I ran BLYP calculations in Quantum ESPRESSO for 9 crystals of space group Imm2, and the table gives the resulting band gaps. I used structures that had been relaxed beforehand with PBE. The mean atomic mass was derived from the formula rather than from the runs.

```
crystal   band gap (eV)  mean atomic mass (u)
B3AsN2            0.345                 22.56
ScAlGaN3          1.762                 30.61
LuAlGaN3          1.788                 52.28
Al3SbAs2          1.308                 58.76
LuYGaN3           1.325                 62.60
TaVN2             0.000                 64.98
TaNbN2            0.000                 75.47
Ga3SbAs2          0.000                 80.13
In3SbAs2          0.000                102.68
```

The 3 crystals that contain aluminium had a mean band gap of 1.619 eV, against 0.278 eV for the rest. There was a general tendency for a larger band gap to go with a lower mean atomic mass. One exception was LuAlGaN3: its band gap was larger than that of B3AsN2 (1.788 eV against 0.345 eV), yet its mean atomic mass was higher (52.28 u against 22.56 u).